Results for crystals that contain aluminium: maximum zone-centre phonon frequency without LO shift, minimum optical phonon frequency, volume per atom and minimum direct gap

Below are 12 crystals that contain aluminium with their maximum zone-centre phonon frequency without LO shift, minimum optical phonon frequency, volume per atom and minimum direct gap, as calculated in CP2K with PBE+D3(BJ).

| crystal | max. phonon at Γ, no LO shift (cm⁻¹) | min. optical phonon at Γ (cm⁻¹) | volume per atom (Å³) | minimum direct gap (eV) |
|---|---|---|---|---|
| AlGa2Sb3 (Imm2) | 318.0 | 61.93 | 29.228 | 0.44 |
| AlBiSe3 (R3c) | 291.6 | 49.36 | 24.827 | 1.13 |
| Al2InAs3 (P3m1) | 370.2 | 43.95 | 24.768 | 0.80 |
| AlAgSe2 (I-42d) | 361.8 | 19.43 | 24.452 | 1.24 |
| Al2SbP (R3m) | 420.1 | 69.65 | 24.385 | 0.41 |
| AlInAsP (R3m) | 383.4 | 66.14 | 24.230 | 0.70 |
| AlGa2As3 (Imm2) | 363.3 | 96.44 | 23.075 | 0.85 |
| GaAlAs2 (P-4m2) | 372.1 | 108.27 | 22.940 | 1.03 |
| Al4As3P (Cm) | 418.3 | 73.66 | 22.086 | 1.73 |
| AlBSbAs (R3m) | 596.9 | 77.95 | 20.933 | 1.30 |
| GaAlN2 (R3m) | 712.6 | 180.47 | 11.041 | 2.65 |
| LiAlH4 (I4_1/a) | 1748.3 | 146.06 | 8.211 | 3.97 |

GaAlN2 comes out with the highest minimum optical phonon frequency, at 180.47 cm⁻¹, while AlAgSe2 has the lowest minimum optical phonon frequency, at 19.43 cm⁻¹. On the whole, the minimum optical phonon frequency and the volume per atom move in opposite directions: a higher minimum optical phonon frequency tends to come with a smaller volume per atom. AlGa2Sb3 and AlAgSe2 do not follow this. The minimum optical phonon frequency of AlGa2Sb3 is higher (61.93 cm⁻¹ versus 19.43 cm⁻¹), but its volume per atom of 29.228 Å³ is larger than the 24.452 Å³ of AlAgSe2. Looking at the 4 crystals that contain gallium, their minimum optical phonon frequency averages 111.78 cm⁻¹. The other crystals average 68.28 cm⁻¹.